This memo covers 11 point defects in crystals that contain oxygen. For each one the table gives the change in volume per atom and distance to the site's neighbours, calculated with PET-OMat-S in UPET.

\begin{tabular}{lrrrr}
\hline
crystal & crystal structure & defect & change in volume (\%) & mean distance to neighbours (Å) \\
\hline
HfO2 & Pca2\_1 & Ti-doped, cell of 24 atoms & -0.873 & 2.112 \\
ZnO & wurtzite & 12.5\% Al & -0.051 & 1.821 \\
Ta3NbO10 & Cm & 5\% N & 0.372 & 1.900 \\
CrBO3 & R-3c & H-doped, cell of 40 atoms & 0.490 & 1.292 \\
HfTiO4 & I-4m2 & Pd-doped, cell of 30 atoms & 0.628 & 2.039 \\
Ba2SnO4 & I4/mmm & In-doped, cell of 35 atoms & 0.697 & 2.182 \\
V2AlO4 & Imma & Ti-doped, cell of 28 atoms & 0.885 & 2.015 \\
TaVO5 & Pnma & Ti-doped, cell of 28 atoms & 0.888 & 1.811 \\
ZnGa4CdO8 & F-43m & Ge-doped, cell of 28 atoms & 1.414 & 1.981 \\
SiO2 & rutile & 12.5\% N & 1.453 & 1.826 \\
Sr3MoO6 & P2\_1/c & S-doped, cell of 40 atoms & 2.477 & 2.498 \\
\hline
\end{tabular}

Change in volume per atom and distance to the site's neighbours do not appear to be related in any obvious way here. I find the largest change in volume per atom for S-doped Sr3MoO6, 2.477 %, and the smallest change in volume per atom for Ti-doped HfO2, -0.873 %.